**Crystals of four elements: minimum direct gap, formation energy and effective electron mass**

Calculations with PBE, run in VASP, supply the minimum direct gap, formation energy and effective electron mass of the 11 crystals of four elements in the table. These calculations leave open whether every crystal listed here can be made. Some exist only on paper.

```
crystal      structure  minimum direct gap (eV)  formation energy (eV/atom)  electron mass (mₑ)
Au2AsPO8            C2                     1.73                     -1.0303                3.15
BaMgCl2F2         R-3m                     2.62                     -2.4621                0.87
BaZrAl2S6        I-42m                     0.48                     -1.1746                0.65
Zr4BiSb3O14       R-3m                     2.12                     -2.3044                0.56
KTaBi2O6          P4mm                     1.80                     -1.8084                0.43
Mg4HfSiO8         C2/m                     3.43                     -2.8321                0.42
ZnTl2SiS4         C2/m                     1.23                     -0.4326                0.41
Al3In2B3N8          Pm                     0.84                     -0.4820                0.35
Ga4Te2SeS           Pm                     1.17                     -0.3841                0.32
LiLaSn2O6        I-42m                     1.90                     -2.0637                0.30
Al2GaIn3N6          Cm                     0.80                     -0.4270                0.12
```

A larger minimum direct gap usually goes with a lower formation energy, although the trend is not strict. One exception involves ZnTl2SiS4 and BaZrAl2S6. Although ZnTl2SiS4 has the larger minimum direct gap, with 1.23 eV against 0.48 eV, its formation energy of -0.4326 eV/atom is higher than that of BaZrAl2S6, -1.1746 eV/atom. Of all entries, Mg4HfSiO8 shows the largest minimum direct gap (3.43 eV), while BaZrAl2S6 shows the smallest (0.48 eV).